### Crystals of two elements: minimum direct gaps

This page collects 10 crystals of two elements together with their minimum direct gaps, which we calculated with PBE using PySCF. Structure relaxation was done separately with LDA before the calculations shown here. Unlike the other columns, the mean atomic mass comes straight from the formula rather than from the calculations.

```
crystal,structure,minimum direct gap (eV),mean atomic mass (u)
PbSe,rock salt,0.21,143.09
MoSn2,P6_222,0.33,111.12
SnO2,Fd-3m,1.66,50.24
GeO2,rutile,1.78,34.88
TiO2,rutile,1.83,26.62
MgTe,zinc blende,2.12,75.95
K2Se,antifluorite,2.66,52.39
K2S,antifluorite,3.02,36.75
CO2,Fd-3m,4.30,14.67
SiO2,rutile,5.52,20.03
```

As a rule of thumb for this table, a higher mean atomic mass goes along with a smaller minimum direct gap, though not in every case. K2Se and GeO2 break the pattern: K2Se has the higher mean atomic mass of the two (52.39 u versus 34.88 u), and still its minimum direct gap (2.66 eV) is larger than that of GeO2 (1.78 eV). Of all the crystals in the table, SiO2 has the largest minimum direct gap at 5.52 eV, while PbSe has the smallest at 0.21 eV.